## Calculated band gap and mean nearest-neighbour distance for crystals of space group Cmc2_1

Below are the band gap and mean nearest-neighbour distance for 7 crystals of space group Cmc2_1. All values were calculated with rSCAN using VASP 6.6.1.

```
crystal   band gap (eV)  mean nearest-neighbour distance (Å)
MoP2               0.00                               2.2609
Ni3PtSi4           0.00                               2.3017
Si5Sn              0.46                               2.3830
Si5Ge              0.63                               2.3520
Ti2N2O             2.37                               1.8499
TiSiO4             4.55                               1.6463
Al2O3              4.96                               1.7210
```

For the mean nearest-neighbour distance, the extremes are Si5Sn at 2.3830 Å and TiSiO4 at 1.6463 Å. On the whole, the mean nearest-neighbour distance is smaller where the band gap is larger. Compare Si5Ge with MoP2. The band gap of Si5Ge is larger (0.63 eV against 0.00 eV), while its mean nearest-neighbour distance is larger (2.3520 Å against 2.2609 Å).